# Crystals of space group P3m1: mean nearest-neighbour distance and density

For each of 9 crystals of space group P3m1, the table shows the mean nearest-neighbour distance and density. These are calculated values (PBE+D3(BJ), VASP).

| crystal | mean nearest-neighbour distance (Å) | density (g/cm³) |
|---|---|---|
| Bi2SbTe3 | 3.0752 | 7.8 |
| In2PI | 2.8608 | 5.6 |
| Ti3Te4Se2 | 2.6553 | 6.3 |
| Zr2TiSe3S3 | 2.5529 | 4.8 |
| Cd2PCl | 2.5434 | 4.4 |
| Al2Sb4As3P3 | 2.5341 | 4.3 |
| Mo4Te2Se3S3 | 2.5112 | 6.8 |
| HfTiS4 | 2.4766 | 4.9 |
| TiWTeS3 | 2.4702 | 6.6 |

The range of density runs from 4.3 g/cm³ for Al2Sb4As3P3 up to 7.8 g/cm³ for Bi2SbTe3. The mean nearest-neighbour distance and the density show no clear relation in this table. The 4 crystals that contain tellurium have a mean density of 6.9 g/cm³, the rest one of 4.8 g/cm³.